**Calculated density, effective hole mass, formation energy and minimum direct gap of crystals that contain zinc**

For each of 13 crystals that contain zinc, the density, effective hole mass, formation energy and minimum direct gap were calculated using PBEsol as implemented in VASP, and the results are collected in the following table.

| crystal | structure | density (g/cm³) | hole mass (mₑ) | formation energy (eV/atom) | minimum direct gap (eV) |
|---|---|---|---|---|---|
| MgZnSi2Sb4 | I-4 | 4.59 | 0.101 | 0.038 | 0.48 |
| ZnInPTe | R3m | 5.28 | 0.142 | -0.297 | 0.48 |
| ZnCd4Te5 | R3m | 5.81 | 0.147 | -0.371 | 0.63 |
| SrZn2AsP | P3m1 | 5.15 | 0.166 | -0.671 | 0.54 |
| Zn3Cd2Te4Se | R3m | 5.74 | 0.212 | -0.415 | 0.52 |
| Mg2ZnHgTe4 | Cm | 5.31 | 0.280 | -0.526 | 0.88 |
| MgZn2Se3 | Imm2 | 4.59 | 0.300 | -0.838 | 1.61 |
| ZnH4SeN2 | P2_1 | 3.35 | 0.539 | -0.343 | 2.45 |
| Mg5ZnSeS5 | P2 | 2.62 | 0.582 | -1.269 | 2.87 |
| NaZnHCl2 | Pmmm | 3.17 | 1.183 | -0.958 | 3.34 |
| Mg3ZnSi2Ge2N8 | P1 | 4.23 | 1.509 | -0.922 | 3.30 |
| ZnCO3 | R-3c | 4.45 | 1.661 | -1.504 | 4.54 |
| LiZnPO4 | I-4 | 3.35 | 2.721 | -2.212 | 5.09 |

Across the table, the effective hole mass is largest for LiZnPO4 (2.721 mₑ) and smallest for MgZnSi2Sb4 (0.101 mₑ). There is a broad tendency for the minimum direct gap to increase with the effective hole mass: entries with a larger effective hole mass mostly show a larger minimum direct gap. Zn3Cd2Te4Se and ZnCd4Te5 provide a counterexample. The effective hole mass of Zn3Cd2Te4Se is larger (0.212 mₑ against 0.147 mₑ), but the minimum direct gap of Zn3Cd2Te4Se is smaller (0.52 eV against 0.63 eV). The 4 crystals that contain tellurium have a mean effective hole mass of 0.195 mₑ, compared with 0.974 mₑ for the remainder.